**Data brief: minimum direct gaps of crystals of three elements**

Using SIESTA 5.4.2, PBE+U calculations were carried out for 12 crystals of three elements. The table holds their calculated minimum direct gaps. The calculations used structures relaxed beforehand with PBEsol. No calculation was needed for the mean atomic mass, which followed from the formula.

| crystal | structure | mean atomic mass (u) | minimum direct gap (eV) |
|---|---|---|---|
| ZrTiO4 | C2/m | 33.85 | 3.3 |
| VTlO3 | Pbcm | 60.66 | 3.0 |
| Na2TiO3 | Immm | 23.64 | 2.1 |
| HfTiO4 | P6_3 | 48.39 | 4.4 |
| Li2TiO3 | Immm | 18.29 | 2.8 |
| Hf2N2O | I4/mmm | 80.20 | 2.2 |
| Zr2N2O | I4/mmm | 45.29 | 1.9 |
| K2TiO3 | Immm | 29.01 | 1.7 |
| NaCoO2 | R-3m | 28.48 | 2.4 |
| NaInO2 | R-3m | 42.45 | 2.2 |
| CdTiO3 | R-3 | 41.65 | 3.3 |
| GeSnO4 | Cmmm | 42.56 | 0.8 |

Across the table, the minimum direct gap ranged from 0.8 eV for GeSnO4 to 4.4 eV for HfTiO4. In this set, the mean atomic mass did not follow the minimum direct gap in any clear way. Down one group of the periodic table, the minimum direct gap fell steadily: Li2TiO3 2.8 eV, Na2TiO3 2.1 eV, K2TiO3 1.7 eV. For the 6 entries that contain titanium, the mean minimum direct gap came to 2.9 eV. For the others it came to 2.1 eV.